The table lists the density, mean nearest-neighbour distance and minimum direct gap of 12 crystals of space group Ia-3, calculated with PBE in VASP. Unlike the other columns, the mean atomic mass is fixed by the formula alone.

| crystal | density (g/cm³) | mean nearest-neighbour distance (Å) | mean atomic mass (u) | minimum direct gap (eV) |
|---|---|---|---|---|
| Zn3P2 | 4.55 | 2.3798 | 52 | 0.381 |
| In2S3 | 4.55 | 2.6073 | 65 | 0.631 |
| In2O3 | 6.75 | 2.1704 | 56 | 0.918 |
| Mg3As2 | 3.06 | 2.6332 | 45 | 1.424 |
| Mg3P2 | 2.04 | 2.5463 | 27 | 1.603 |
| Ga2O3 | 5.97 | 1.9688 | 37 | 2.302 |
| C | 3.55 | 1.4566 | 12 | 2.459 |
| Lu2O3 | 9.21 | 2.2188 | 80 | 3.524 |
| La2O3 | 5.84 | 2.4258 | 65 | 3.695 |
| Sc2O3 | 3.76 | 2.1037 | 28 | 3.833 |
| Y2O3 | 4.96 | 2.2620 | 45 | 4.141 |
| Al2O3 | 3.74 | 1.8761 | 20 | 5.254 |

Of all entries, Lu2O3 has the highest density (9.21 g/cm³) and Mg3P2 the lowest density (2.04 g/cm³). The mean atomic mass and the density tend to rise together: a higher mean atomic mass usually comes with a higher density. In2S3 and Ga2O3 run counter to this tendency. The mean atomic mass of In2S3 (65 u) exceeds that of Ga2O3 (37 u), whereas the density of In2S3 (4.55 g/cm³) is lower than that of Ga2O3 (5.97 g/cm³). Density is mean atomic mass over volume per atom. The atoms of In2S3 are heavier than those of Ga2O3, but the volume per atom of 23.8 Å³ against 10.4 Å³ is larger by more, so In2S3 is less dense. Averaged over the 7 crystals that contain oxygen, the density is 5.75 g/cm³. For the rest it is 3.55 g/cm³. The density increases at every step of the series Al2O3 3.74 g/cm³, Ga2O3 5.97 g/cm³, In2O3 6.75 g/cm³, where only one element changes down a group.